For 7 crystals of space group P4/nmm that contain oxygen, we calculated the minimum direct gaps with r2SCAN, using Quantum ESPRESSO. The results are collected in the table below. The geometries used throughout were relaxed beforehand with PBEsol, a different method from the one used for the properties. Unlike the calculated values, the mean atomic mass comes from the formula rather than from the calculations.

```
crystal  mean atomic mass (u)  minimum direct gap (eV)
LaOF                       58                    5.429
LaClO                      63                    4.864
LaIO                       94                    4.338
RbKO                       47                    1.994
RbNaO                      41                    1.426
RbAgO                      70                    0.946
WO3                        58                    0.598
```

Comparing the minimum direct gap with the mean atomic mass, no clear trend emerges across these crystals. Of all the entries, LaOF reaches the largest minimum direct gap (5.429 eV), while WO3 has the smallest minimum direct gap (0.598 eV). The 3 crystals that contain lanthanum have a mean minimum direct gap of 4.877 eV, compared with 1.241 eV for the rest.